Using r2SCAN in VASP, the band gap, mean nearest-neighbour distance and formation energy were calculated for 10 crystals that contain sulfur, and the results are tabulated below.

```
crystal,structure,band gap (eV),mean nearest-neighbour distance (Å),formation energy (eV/atom)
ZnS,P4_2/mnm,2.864,2.30,-0.93
K3SbS4,I-43m,2.668,2.66,-1.07
La3AgSiS7,P6_3,2.263,2.43,-1.88
Zn5Se2S3,I-4m2,2.245,2.37,-0.92
ZrSnTeS3,P2,1.510,2.47,-0.80
GaTl3S4,I422,0.603,2.76,-0.20
Hf3SnS8,P2,0.534,2.51,-1.37
Pt2SeS,P4_2,0.295,2.38,-0.41
Hg4TeSeS2,Amm2,0.000,2.63,-0.18
WMoS3O,Imma,0.000,2.20,-0.75
```

In this table the formation energy and the mean nearest-neighbour distance show no clear relation. The largest mean nearest-neighbour distance belongs to GaTl3S4 and the smallest mean nearest-neighbour distance to WMoS3O.